Results table: distance to the site's neighbours and change in volume per atom of point defects in crystals that contain cadmium

Below are 21 point defects in crystals that contain cadmium with their distance to the site's neighbours and change in volume per atom, as calculated using Quantum ESPRESSO with PBEsol.

```
crystal      crystal structure                      defect  mean distance to neighbours (Å)  change in volume (%)
CdPb3Te2Se2                R3m                      25% Sb                            3.106                   0.8
Cd4Se3S                    R3m                      25% Au                            2.522                  -3.4
InCdAu2Sn                P-6m2                    16.7% Ag                            2.909                  -0.4
Cd2TeSe                    R3m  Hg-doped, cell of 28 atoms                            2.752                   0.2
CdHgTeS                   Pmm2                     12.5% P                            2.466                  -2.3
CdO                zinc blende                     6.25% Y                            2.142                   0.7
Cd3HgS4                  P-43m  Cu-doped, cell of 32 atoms                            2.274                  -2.5
BaCd11                I4_1/amd  Ag-doped, cell of 24 atoms                            3.141                  -0.9
Cd4Te3Se                   R3m                     6.25% V                            2.659                  -0.8
Cd2Hg5Te7                  R3m                    6.67% In                            2.842                   0.6
CaCd2P2                  P-3m1  Sb-doped, cell of 30 atoms                            2.888                   0.2
ZnCd2Te2Se                Imm2  Cu-doped, cell of 30 atoms                            2.505                  -1.0
CdCu2SnSe4               I-42m  Sb-doped, cell of 32 atoms                            2.674                   0.8
Cd6Te2SeS3                P3m1  Zn-doped, cell of 36 atoms                            2.435                  -1.2
Cd5Te4Se                   R3m                      25% Sb                            2.814                  -0.7
CdCu2SnO4                 C2/m                      25% Zn                            1.883                   2.3
Cd4TeSeS2                  R3m                    6.25% Al                            2.417                  -0.4
Cd3SeS2                   P3m1  Te-doped, cell of 36 atoms                            2.762                   1.2
MgCd3O4                   Amm2  Ag-doped, cell of 32 atoms                            2.218                   0.5
CdHgS2                    P3m1                    5.56% Br                            2.891                   2.3
CdS                   wurtzite  Al-doped, cell of 36 atoms                            2.300                  -0.4
```

For Cd4Se3S with 25% Au and Cu-doped ZnCd2Te2Se, distance to the site's neighbours is almost identical at 2.522 Å and 2.505 Å, whereas change in volume per atom differs clearly, at -3.4 % and -1.0 %. There is no evident trend linking change in volume per atom to distance to the site's neighbours in the data below. The 3 crystals that contain oxygen have a mean change in volume per atom of 1.2 %. The others average -0.4 %.